Point defects in crystals that contain arsenic: maximum shift of a host atom and maximum gap near the Fermi level from calculation

The values in the table are the maximum shift of a host atom and maximum gap near the Fermi level of 15 point defects in crystals that contain arsenic, each calculated with PBEsol in GPAW 26.7.0.

```
crystal      crystal structure                                                                                defect  max. shift of a host atom (Å)  max. gap near the Fermi level (eV)
B12AsP                     R3m                                                    As-on-P antisite, cell of 56 atoms                            0.1                                2.51
Sr3AsBr3                 Pm-3m                                                     Br interstitial, cell of 29 atoms                            1.6                                1.74
Al2AsP                   P-4m2                                                     Li interstitial, cell of 65 atoms                            0.2                                1.11
BeSiAs2                  I-42d                                                   Si-on-Be antisite, cell of 32 atoms                            0.1                                0.80
Cs2SiAs2                  Ibam                                                     Li interstitial, cell of 31 atoms                            0.5                                0.78
Ga3AlAs4                  P3m1                                     Al-on-Ga antisite (site 1 of 3), cell of 32 atoms                            0.0                                0.67
Al4As3P                   Pmm2  Al vacancy (next to 4 As), −2.4% biaxial strain in the (001) plane, cell of 31 atoms                            0.4                                0.61
AlGa5As6                  P3m1                                     Al-on-Ga antisite (site 3 of 5), cell of 36 atoms                            0.0                                0.59
B3SbAs2                   P3m1                                            As vacancy (site 1 of 2), cell of 23 atoms                            0.9                                0.58
Al2SbAs                  P-4m2                                                          Sb vacancy, cell of 31 atoms                            0.7                                0.36
AlGa3In2As6                 Pm                                     Al-on-In antisite (site 1 of 2), cell of 24 atoms                            0.1                                0.33
B3AsP2                    P3m1                                    B vacancy (next to 1 As and 3 P), cell of 23 atoms                            0.1                                0.27
In3AsP2                   P3m1                                                     Li interstitial, cell of 25 atoms                            0.1                                0.23
AlGaInAs3                   Cm                                            Al vacancy (site 2 of 2), cell of 23 atoms                            0.6                                0.23
GaBSbAs                    R3m                                                   Sb-on-Ga antisite, cell of 28 atoms                            0.4                                0.21
```

Across these crystals, the maximum gap near the Fermi level and the maximum shift of a host atom appeared to vary independently.